The following table gives the minimum direct gaps for 8 crystals of space group Cm that contain oxygen. These values come from r2SCAN calculations carried out in GPAW. Structural relaxation had been carried out with rev-vdW-DF2 before the present calculations. Mean atomic masses are obtained from the formula and are not results of the calculations.

```
crystal    minimum direct gap (eV)  mean atomic mass (u)
WMo3O12                      2.772                    41
ZnGeO2                       2.605                    43
MgGeO2                       2.287                    32
GeSn3O4                      2.031                    62
ZnGeSn2O4                    1.416                    55
MgGeSn2O4                    1.365                    50
CdSn3O4                      1.171                    67
CdGeSn2O4                    0.788                    61
```

- WMo3O12 has the largest minimum direct gap in the table, and CdGeSn2O4 has the smallest minimum direct gap.
- Where the minimum direct gap is larger, the mean atomic mass is usually lower.
- The trend does not hold for GeSn3O4 and MgGeSn2O4. Although the minimum direct gap of GeSn3O4 is larger (2.031 eV compared with 1.365 eV), its mean atomic mass is higher, at 62 u against 50 u.
- For the 5 crystals that contain tin, the mean minimum direct gap is 1.354 eV. The remaining crystals average 2.555 eV.